# Calculated density of states near the Fermi level and defect formation energy of point defects in crystals that contain titanium

Each row holds one of 10 point defects in crystals that contain titanium. The columns give the density of states near the Fermi level and defect formation energy, calculated with PBEsol in GPAW.

| crystal | crystal structure | defect | DOS within 0.4 eV of the Fermi level (states/eV per atom) | defect formation energy (eV) |
|---|---|---|---|---|
| TiTa2N3 | I4/mmm | N vacancy (next to 5 Ta and 1 Ti), cell of 29 atoms | 0.383 | 1.2 |
| TiNbCo4 | F-43m | Co vacancy, cell of 23 atoms | 1.463 | 2.2 |
| TiTaAl4 | Imma | Ti vacancy, cell of 23 atoms | 0.427 | 1.8 |
| ZrHf3Ti4Si8 | Pm | Ti vacancy (site 1 of 4), cell of 31 atoms | 0.439 | 3.5 |
| TiRu | CsCl type | Ti vacancy, cell of 31 atoms | 0.385 | 4.1 |
| TiOs | CsCl type | Os vacancy, cell of 31 atoms | 0.298 | 2.6 |
| Ti | fcc | Ti vacancy, cell of 26 atoms | 1.584 | 2.0 |
| Ti2ReB2 | P4/mbm | Re-on-Ti antisite, cell of 30 atoms | 0.290 | 0.7 |
| Ti3CN2 | P-3m1 | B interstitial, cell of 25 atoms | 0.335 | 2.9 |
| Ti3TaSi4 | Pmmm | Ti-on-Ta antisite, cell of 32 atoms | 0.600 | -0.6 |

The defect formation energy varies without a clear pattern when the crystals are compared by density of states near the Fermi level. The N vacancy in TiTa2N3 and the Ti vacancy in TiRu agree closely in density of states near the Fermi level, with 0.383 states/eV per atom and 0.385 states/eV per atom. They differ clearly in defect formation energy, with 1.2 eV and 4.1 eV. The highest density of states near the Fermi level in the table belongs to the Ti vacancy in Ti, at 1.584 states/eV per atom. The lowest belongs to the Re-on-Ti antisite in Ti2ReB2, at 0.290 states/eV per atom.

Defect energies are given for neutral defects. The reference for exchanged atoms is the pure elements.